What follows is a table of formation energy, density of states near the Fermi level and mean nearest-neighbour distance for 7 crystals of space group P6/mmm that contain platinum, computed with PBEsol in VASP.

| crystal | formation energy (eV/atom) | DOS within 0.2 eV of the Fermi level (states/eV per atom) | mean nearest-neighbour distance (Å) |
|---|---|---|---|
| PtPb | -0.026 | 0.746 | 2.875 |
| LiPt5 | -0.059 | 0.683 | 2.694 |
| ScPt5 | -0.469 | 0.767 | 2.689 |
| SrPt5 | -0.504 | 0.584 | 2.748 |
| LaCu3Pt2 | -0.511 | 0.273 | 2.657 |
| YbPt5 | -0.593 | 0.575 | 2.715 |
| SrGa2Pt3 | -0.866 | 0.260 | 2.676 |

Of the crystals in the table, PtPb has the highest formation energy (-0.026 eV/atom) and SrGa2Pt3 the lowest formation energy (-0.866 eV/atom). There is a tendency for a higher formation energy to go with a higher density of states near the Fermi level. It is a tendency, not a strict rule. Compare PtPb with ScPt5: the formation energy is -0.026 eV/atom for PtPb and -0.469 eV/atom for ScPt5, so PtPb has the higher formation energy. Even so, its density of states near the Fermi level of 0.746 states/eV per atom is lower than the 0.767 states/eV per atom of ScPt5. The formation energy is almost identical for SrPt5 and LaCu3Pt2, at -0.504 eV/atom and -0.511 eV/atom. Their density of states near the Fermi level is not: 0.584 states/eV per atom for SrPt5 and 0.273 states/eV per atom for LaCu3Pt2.